## Maximum gap near the Fermi level and defect formation energy for a set of point defects in crystals that contain selenium

Listed here are 12 point defects in crystals that contain selenium together with their maximum gap near the Fermi level and defect formation energy, each calculated with rVV10 in VASP 6.6.1.

| crystal | crystal structure | defect | max. gap near the Fermi level (eV) | defect formation energy (eV) |
|---|---|---|---|---|
| Zr3TiSe3S5 | P3m1 | Zr vacancy (site 2 of 3), cell of 35 atoms | 0.20 | 6.262 |
| GeSb2Te2Se2 | R3m | H interstitial, cell of 29 atoms | 0.26 | 0.824 |
| Mo2TeSeS2 | P3m1 | S-on-Se antisite, cell of 24 atoms | 0.27 | -0.558 |
| Ge3SnTeSe3 | Pm | Sn-on-Ge antisite (site 2 of 3), cell of 32 atoms | 0.29 | -0.258 |
| Ge4TeSeS2 | Pm | Se vacancy, cell of 31 atoms | 0.45 | 1.929 |
| WMoSe4 | Pmma | Se vacancy (next to 1 Mo and 2 W), cell of 23 atoms | 0.45 | 2.864 |
| W3MoTeSe7 | Cm | Se vacancy (site 5 of 7), cell of 23 atoms | 0.45 | 2.966 |
| GeSe | Pnma | Se vacancy, +2% biaxial strain in the (100) plane, cell of 31 atoms | 0.56 | 2.194 |
| Ge4Te2SeS | Pm | Te-on-Se antisite, cell of 32 atoms | 0.62 | 0.354 |
| W4Te3Se5 | Cm | Se-on-Te antisite (site 1 of 3), cell of 24 atoms | 0.86 | -0.751 |
| CdPbSeS | R3m | Se-on-Pb antisite, cell of 28 atoms | 0.97 | 1.621 |
| Zr2Hf3SeS9 | Cm | Hf vacancy (next to 4 S and 2 Se), cell of 29 atoms | 1.01 | 7.020 |

No clear relation between the defect formation energy and the maximum gap near the Fermi level is apparent in this table. The maximum gap near the Fermi level ranges from 0.20 eV for the Zr vacancy in Zr3TiSe3S5 to 1.01 eV for the Hf vacancy in Zr2Hf3SeS9. Only neutral defects are considered, and the pure elements serve as the reservoir for the atoms exchanged.